Mean nearest-neighbour distance and minimum direct gap for crystals of three elements

The table lists the mean nearest-neighbour distance and minimum direct gap of 14 crystals of three elements, calculated with optB86b-vdW in VASP. The column of mean atomic mass is derived from the formula alone.

```
crystal                    mean nearest-neighbour distance (Å)  mean atomic mass (u)  minimum direct gap (eV)
ScGaN2 (R-3m)                                           2.1737                  35.7                    2.781
TaVO5 (P2_1/m)                                          1.8069                  44.6                    1.687
SrZrO3 (cubic perovskite)                               2.2474                  45.4                    3.650
AlIn2N3 (I-4m2)                                         2.0457                  49.8                    0.467
SrSnO3 (cubic perovskite)                               2.2108                  50.9                    2.074
HfSn3O8 (Cmmm)                                          2.1921                  55.2                    0.983
ZrHfO4 (R-3m)                                           2.1880                  55.6                    3.644
SnPbO3 (P4mm)                                           2.1509                  74.8                    2.035
GaInSe2 (P-6m2)                                         2.5629                  85.6                    0.425
Bi3SbS6 (R-3m)                                          2.7477                  94.1                    0.433
WTeS (R3m)                                              2.5342                 114.5                    1.581
WMoTe4 (P-3m1)                                          2.7311                 131.7                    0.926
Pb3Se2S (P-3m1)                                         3.0326                 135.3                    0.359
Bi3SbTe6 (R-3m)                                         3.0909                 151.4                    0.189
```

Mean atomic mass and mean nearest-neighbour distance mostly rise together: a higher mean atomic mass usually means a larger mean nearest-neighbour distance. Counterexample: SnPbO3 and SrZrO3. Mean atomic mass: 74.8 u and 45.4 u. Mean nearest-neighbour distance: 2.1509 Å and 2.2474 Å. So SnPbO3 has the higher mean atomic mass and yet the smaller mean nearest-neighbour distance. Mean nearest-neighbour distance: maximum 3.0909 Å (Bi3SbTe6), minimum 1.8069 Å (TaVO5).